Crystals of space group P-6m2 that contain phosphorus compared by volume per atom, maximum zone-centre phonon frequency without LO shift and minimum optical phonon frequency

For this comparison I took 10 crystals of space group P-6m2 that contain phosphorus and calculated their volume per atom, maximum zone-centre phonon frequency without LO shift and minimum optical phonon frequency with PET-OMAD-S, using UPET.

```
crystal      volume per atom (Å³)  max. phonon at Γ, no LO shift (cm⁻¹)  min. optical phonon at Γ (cm⁻¹)
Ba2Cu2SbP                  25.437                                214.60                            66.43
Y2GaP3                     20.554                                292.37                            27.99
Ba2Hf2P3Cl3                23.676                                314.54                            11.78
Zn3TlAs2P                  21.057                                358.34                           -52.96
Zn3InAs2P                  20.398                                359.73                           -58.60
Zn3GaAs2P                  19.489                                377.09                           -67.66
YZn3As2P                   25.295                                384.98                            28.90
Zn3AlAs2P                  19.328                                390.88                           -68.65
Li6BiP                     17.411                                476.97                            77.00
Sc2Zn2P2C                  16.546                                718.72                            96.09
```

The volumes per atom range from 16.546 Å³ for Sc2Zn2P2C up to 25.437 Å³ for Ba2Cu2SbP. I see a general tendency for the volume per atom to be smaller when the maximum zone-centre phonon frequency without LO shift is higher. It is a tendency, not a law.

YZn3As2P and Y2GaP3 break the pattern. With 384.98 cm⁻¹, YZn3As2P has the higher maximum zone-centre phonon frequency without LO shift (against 292.37 cm⁻¹ for Y2GaP3), while its volume per atom of 25.295 Å³ is larger than the 20.554 Å³ of Y2GaP3. Here only one element changes, going down a group, and the volume per atom climbs at each step: Zn3AlAs2P 19.328 Å³, Zn3GaAs2P 19.489 Å³, Zn3InAs2P 20.398 Å³, Zn3TlAs2P 21.057 Å³. Nearly equal maximum zone-centre phonon frequencies without LO shift need not mean similar volumes per atom. YZn3As2P has 384.98 cm⁻¹ and 25.295 Å³, Zn3AlAs2P has 390.88 cm⁻¹ and 19.328 Å³. Where the table shows a negative phonon frequency, the value is in fact imaginary, which signals that the structure cannot remain stable in this form.